### Computed density, formation energy and mean nearest-neighbour distance of crystals that contain indium

The table lists density, formation energy and mean nearest-neighbour distance for 8 crystals that contain indium, calculated at the PBEsol level with VASP 6.6.1. The mean atomic mass is not a calculated result but follows from the formula.

```
crystal             density (g/cm³)  mean atomic mass (u)  formation energy (eV/atom)  mean nearest-neighbour distance (Å)
ZnInPTe (R3m)                 5.282                    85                     -0.2970                                2.458
LiInPb2O6 (P-31m)             8.033                    63                     -1.1880                                2.115
In5Ag3Sn3Sb (Amm2)            7.423                   115                      0.0165                                2.858
Al4In4AsN7 (P3m1)             5.408                    46                     -0.5016                                1.997
InCuO3 (R3m)                  6.648                    45                     -1.0459                                1.934
ZnIn2Te4 (I-42m)              5.794                   115                     -0.3162                                2.698
Al2In2Bi3P (Pmm2)             6.240                   118                      0.0092                                2.620
Al2In2SbAs3 (R3m)             4.822                    79                     -0.2127                                2.562
```

Among these crystals, LiInPb2O6 shows the highest density and Al2In2SbAs3 the lowest, with 8.033 g/cm³ and 4.822 g/cm³. Across the table, the formation energy gives little indication of the density. Crystals that contain aluminium (3 in total) average 5.490 g/cm³ in density, the others 6.636 g/cm³.